Below are mean nearest-neighbour distance, c-axis Drude plasma energy, basal-plane product of resistivity and mean free path and density for 12 crystals that contain phosphorus. They come from calculations with r2SCAN, carried out in the unnamed code.

| crystal | mean nearest-neighbour distance (Å) | c-axis Drude plasma energy (eV) | basal-plane product of resistivity and mean free path (×10⁻¹⁶ Ω m²) | density (g/cm³) |
|---|---|---|---|---|
| TaNbP2 (P4/mmm) | 2.52 | 7.9 | 5.805 | 8.64 |
| ZrP2 (P6/mmm) | 2.54 | 6.3 | 6.067 | 5.18 |
| NbP2 (P6/mmm) | 2.53 | 8.9 | 6.460 | 5.80 |
| BaNi2P2 (I4/mmm) | 2.46 | 3.2 | 8.258 | 5.73 |
| HfTiPC (P3m1) | 2.32 | 3.2 | 12.156 | 8.00 |
| BaRh2P2 (I4/mmm) | 2.55 | 3.7 | 12.293 | 6.79 |
| SrRh2P2 (I4/mmm) | 2.53 | 4.1 | 12.611 | 6.40 |
| CaNi2P2 (I4/mmm) | 2.41 | 5.3 | 13.802 | 5.17 |
| Nb2P3 (P-6m2) | 2.37 | 2.6 | 15.932 | 5.44 |
| TaVMoP3 (P3m1) | 2.43 | 3.0 | 16.021 | 8.03 |
| Ta2P3 (P-6m2) | 2.37 | 2.6 | 16.420 | 8.93 |
| BaRu2P2 (I4/mmm) | 2.54 | 2.6 | 19.936 | 6.69 |

For the 3 entries that contain niobium, the mean c-axis Drude plasma energy is 6.5 eV. The remaining entries give 3.8 eV. On the whole, the basal-plane product of resistivity and mean free path falls as the c-axis Drude plasma energy rises: where the c-axis Drude plasma energy is higher, the basal-plane product of resistivity and mean free path is mostly smaller. The tendency does not hold for CaNi2P2 and BaNi2P2. Although CaNi2P2 has the higher c-axis Drude plasma energy, 5.3 eV compared with 3.2 eV, its basal-plane product of resistivity and mean free path of 13.802 ×10⁻¹⁶ Ω m² is larger than the 8.258 ×10⁻¹⁶ Ω m² of BaNi2P2.